**Worked example: mean nearest-neighbour distance and lattice parameter b of crystals of space group Cm that contain selenium**

Here we look at 6 crystals of space group Cm that contain selenium. Their mean nearest-neighbour distance and lattice parameter b were calculated with revTPSS, using VASP 6.6.1, and are collected in the table. Keep in mind that the mean atomic mass needs no calculation of this kind, since the formula alone fixes it.

```
crystal,mean nearest-neighbour distance (Å),mean atomic mass (u),b (Å)
Pb2SeS,2.98,131.4,4.1762
Pb6Te2Se3S,3.00,147.3,4.3412
Pb6TeSe3S2,3.02,139.3,4.2462
Pb2TeSe,3.10,155.2,4.3875
BeCd4Te3Se2,2.58,99.9,4.3675
Ge4SnTe4Se,2.80,99.9,4.1955
```

The largest mean nearest-neighbour distance in the table is that of Pb2TeSe, at 3.10 Å. At the other end stands BeCd4Te3Se2, with 2.58 Å. As a rule, the mean nearest-neighbour distance and the mean atomic mass rise together here, although the rule need not hold for every pair. Not every pair follows this. Although Pb6TeSe3S2 has a larger mean nearest-neighbour distance than Pb6Te2Se3S (3.02 Å against 3.00 Å), its mean atomic mass is lower (139.3 u against 147.3 u).